**A table of formation energy and density of states near the Fermi level for crystals of three elements**

We used VASP with PBEsol to calculate the formation energy and density of states near the Fermi level of 9 crystals of three elements, and the table summarizes what came out.

| crystal | structure | formation energy (eV/atom) | DOS within 0.2 eV of the Fermi level (states/eV per atom) |
|---|---|---|---|
| LaCoO3 | R-3c | -2.368 | 0.502 |
| Zr2SnO3 | P-6m2 | -2.226 | 0.516 |
| KCoF3 | cubic perovskite | -2.156 | 0.908 |
| ScTaP2 | P-3m1 | -1.111 | 0.323 |
| YIr3B2 | P6/mmm | -0.702 | 0.309 |
| NiCuSb2 | P-3m1 | -0.181 | 0.385 |
| NiCu2Sn | Pm | -0.089 | 0.445 |
| NiAgSi4 | P4/mmm | -0.002 | 0.365 |
| VSb3N5 | Cm | 0.205 | 0.278 |

On the whole, crystals with a higher density of states near the Fermi level tend to have a lower formation energy, although the trend is not without exceptions. NiCu2Sn and ScTaP2 run against this tendency. Although the density of states near the Fermi level of NiCu2Sn is higher, 0.445 states/eV per atom as against 0.323 states/eV per atom, its formation energy (-0.089 eV/atom) is higher than that of ScTaP2 (-1.111 eV/atom). The density of states near the Fermi level is highest for KCoF3 (0.908 states/eV per atom) and lowest for VSb3N5 (0.278 states/eV per atom).